The Young's modulus, Poisson's ratio, longitudinal speed of sound and minimum optical phonon frequency of crystals that contain aluminium

For 17 crystals that contain aluminium, the following table gives the Young's modulus, Poisson's ratio, longitudinal speed of sound and minimum optical phonon frequency as calculated with MACE-MPA-0+D3(BJ) in MACE.

| crystal | structure | Young's modulus (GPa) | Poisson's ratio | longitudinal speed of sound (km/s) | min. optical phonon at Γ (cm⁻¹) |
|---|---|---|---|---|---|
| LuSc2AlO6 | P-6m2 | 178 | 0.3232 | 6.909 | -120.6 |
| Sc2Al2InN5 | I4/mmm | 343 | 0.2330 | 8.789 | -100.0 |
| AlGaIn2S6 | P-6m2 | 86 | 0.3429 | 5.664 | -76.7 |
| AlGa2In2Sb5 | R3m | 56 | 0.3141 | 3.821 | 26.8 |
| AlGaIn3As5 | R3m | 61 | 0.3335 | 4.224 | 31.1 |
| Al2CdTe4 | spinel | 45 | 0.3592 | 3.664 | 40.1 |
| AlInCu2O4 | P-3m1 | 115 | 0.3601 | 5.790 | 44.0 |
| ScAl2InS6 | Cm | 67 | 0.3174 | 5.366 | 45.9 |
| Al2Ga2Sb3P | Pm | 76 | 0.2987 | 4.689 | 52.3 |
| AlGa2InS6 | Cm | 83 | 0.3103 | 5.406 | 61.8 |
| AlGa2AsP2 | P3m1 | 106 | 0.2986 | 5.979 | 65.7 |
| LiScNbAlO6 | Pm | 127 | 0.2877 | 6.789 | 70.1 |
| LuYAl2O6 | P-3m1 | 222 | 0.2918 | 7.000 | 97.3 |
| ScAlIn2N4 | P-42m | 132 | 0.3358 | 6.107 | 105.6 |
| Sc7AlN8 | Fmm2 | 200 | 0.3052 | 8.583 | 107.2 |
| ZnAl4CdO8 | F-43m | 204 | 0.3194 | 7.724 | 156.3 |
| YAl3O6 | R3 | 262 | 0.2741 | 8.509 | 162.0 |

If you sort the crystals by Young's modulus, the longitudinal speed of sound generally climbs along with it, if not at every single step. Not every crystal fits, though. LuYAl2O6 has a higher Young's modulus than Sc7AlN8 (222 GPa against 200 GPa), yet a lower longitudinal speed of sound (7.000 km/s against 8.583 km/s).

A quick reminder about the phonon frequencies listed here: a negative entry marks an imaginary frequency, and that tells us the structure is not stable in this form.